## Fermi velocity and density of states near the Fermi level of crystals that contain antimony

The table below lists the Fermi velocity and density of states near the Fermi level of 19 crystals that contain antimony, as calculated with PBE in CP2K 2026.2. The mean atomic mass is not a calculated result. It follows directly from the chemical formula.

| crystal | mean atomic mass (u) | mean Fermi velocity (×10⁵ m/s) | DOS within 0.2 eV of the Fermi level (states/eV per atom) |
|---|---|---|---|
| LiMgPdSb (F-43m) | 65 | 5.8 | 0.2 |
| ZnInNiSb (P3m1) | 90 | 7.6 | 0.4 |
| CuSbTe2 (R3m) | 110 | 3.6 | 0.4 |
| Ga2SbP (P4/mmm) | 73 | 8.0 | 0.6 |
| Ni2CuSb (Heusler) | 76 | 5.8 | 0.5 |
| PdPtSbP (P3m1) | 114 | 5.9 | 0.5 |
| NiSb (rock salt) | 90 | 8.5 | 0.7 |
| InAuSb2 (R3m) | 139 | 5.8 | 0.7 |
| GaInSbN (R3m) | 80 | 4.3 | 0.2 |
| AlGaSbN (P3m1) | 58 | 8.7 | 0.2 |
| Ir2Sb (antifluorite) | 169 | 9.2 | 0.4 |
| In2SbP (R-3m) | 96 | 7.8 | 0.5 |
| BaPtSb (P-6m2) | 151 | 5.0 | 0.6 |
| Al2SbP (R-3m) | 52 | 8.7 | 0.4 |
| TaWSb2 (P-6m2) | 152 | 3.6 | 0.7 |
| Sb2AsP (R3m) | 87 | 3.9 | 0.2 |
| MgSiSb2 (R3m) | 74 | 3.4 | 0.3 |
| PdSb (rock salt) | 114 | 10.3 | 0.6 |
| InBSbAs (R3m) | 81 | 8.0 | 0.4 |

Within this set of crystals, the density of states near the Fermi level does not depend on the Fermi velocity in any evident manner. The comparison of LiMgPdSb with PdPtSbP shows that nearly equal Fermi velocity (5.8 ×10⁵ m/s against 5.9 ×10⁵ m/s) can come with a clearly different density of states near the Fermi level (0.2 states/eV per atom against 0.5 states/eV per atom).